## Table of films that contain tantalum with their mean nearest-neighbour distance and surface energy

Here we compare 14 films that contain tantalum by their mean nearest-neighbour distance and surface energy. All values come from calculations with EAM in LAMMPS.

| crystal | crystal structure | film | mean nearest-neighbour distance (Å) | surface energy (J/m²) |
|---|---|---|---|---|
| TaW(100) | C2/m | 16.0 Å | 2.761 | 2.66 |
| TaWMo(010) | Fmm2 | 4.5 Å | 2.708 | 2.24 |
| TiTaW2(010) | Cmm2 | 9.0 Å | 2.758 | 2.08 |
| Ta5CoMo4(110) | P4/mmm | 4.5 Å | 2.684 | 2.11 |
| TaWMo2(110) | Heusler | 9.0 Å | 2.724 | 2.29 |
| Ta2CoMo(110) | Heusler | 6.7 Å | 2.663 | 2.04 |
| TaW3(110) | Fm-3m | 4.5 Å | 2.720 | 2.40 |
| TaAgW3(010) | Cm | 6.8 Å | 2.715 | 1.91 |
| TaPd3(100) | I4/mmm | 5.9 Å | 2.684 | 1.62 |
| TiTa(110) | CsCl type | 9.3 Å | 2.816 | 1.67 |
| TaAl3(100) | I4/mmm | 5.8 Å | 2.740 | 1.06 |
| Ta2Ni(101) | I4/mcm | 5.6 Å | 2.545 | 2.30 |
| TiTa3(010) | Cmmm | 9.3 Å | 2.808 | 1.81 |
| Ta2W(100) | Fmmm | 4.8 Å | 2.739 | 2.53 |

Across the table, the surface energy and the mean nearest-neighbour distance vary without any evident connection. Of all entries, TaW(100) has the highest surface energy, at 2.66 J/m², and TaAl3(100) the lowest surface energy, at 1.06 J/m².